For 11 elemental crystals, volume per atom and density were calculated with LDA, using the unnamed plane-wave code. The table gives the results.

| crystal | volume per atom (Å³) | density (g/cm³) |
|---|---|---|
| Sr (hcp) | 49.0 | 2.97 |
| Sn (P6_3/mmc) | 33.8 | 5.83 |
| Sb (Pm-3m) | 28.1 | 7.18 |
| Sc (bcc) | 22.8 | 3.28 |
| Nb (P6_3/mmc) | 17.6 | 8.74 |
| Nb (P6/mmm) | 17.5 | 8.83 |
| Nb (bcc) | 17.1 | 9.01 |
| Au (fcc) | 16.6 | 19.73 |
| Ir (Pm-3m) | 16.1 | 19.79 |
| Ag (fcc) | 16.0 | 11.18 |
| Cu (Pm-3n) | 11.2 | 9.45 |

Density and volume per atom tend to move in opposite directions. A higher density usually comes with a smaller volume per atom. Au and Cu go against this. Au has the higher density (19.73 g/cm³ against 9.45 g/cm³), yet its volume per atom is larger: 16.6 Å³ against 11.2 Å³. Why is Au denser than Cu when its volume per atom is larger? Its mean atomic mass is 196.97 u, against 63.55 u. Density is mean atomic mass divided by volume per atom, so the heavier atoms account for it. Of all entries, Sr shows the largest volume per atom (49.0 Å³) and Cu the smallest (11.2 Å³).

LDA usually gives volumes slightly smaller than measured, and so densities slightly too high.